# Computed Grüneisen parameter, linear thermal expansion coefficient at 300 K and minimum optical phonon frequency of some crystals that contain antimony

Calculations with PET-OMAD-S in UPET give the Grüneisen parameter, linear thermal expansion coefficient at 300 K and minimum optical phonon frequency of the 7 crystals that contain antimony collected in the table.

```
crystal     structure  Grüneisen parameter at 300 K  linear thermal expansion at 300 K (×10⁻⁶/K)  min. optical phonon at Γ (cm⁻¹)
V3Sb            Pm-3n                         1.780                                            9                              115
Nb3Sb           Pm-3n                         1.825                                            8                              108
Ta3Sb           Pm-3n                         1.983                                            8                               90
BaLiSb       P6_3/mmc                         1.368                                           19                               62
Al2InSbAs2      I-4m2                         0.594                                            5                               59
Ga4Sb3P         P-43m                         0.736                                            7                               57
GaIn2Sb3         P3m1                         1.025                                           10                               34
```

By and large, minimum optical phonon frequency and Grüneisen parameter rise together in this table, with a higher minimum optical phonon frequency usually meaning a larger Grüneisen parameter. An exception is V3Sb: its minimum optical phonon frequency is higher than that of Ta3Sb (115 cm⁻¹ against 90 cm⁻¹), yet its Grüneisen parameter is smaller (1.780 against 1.983).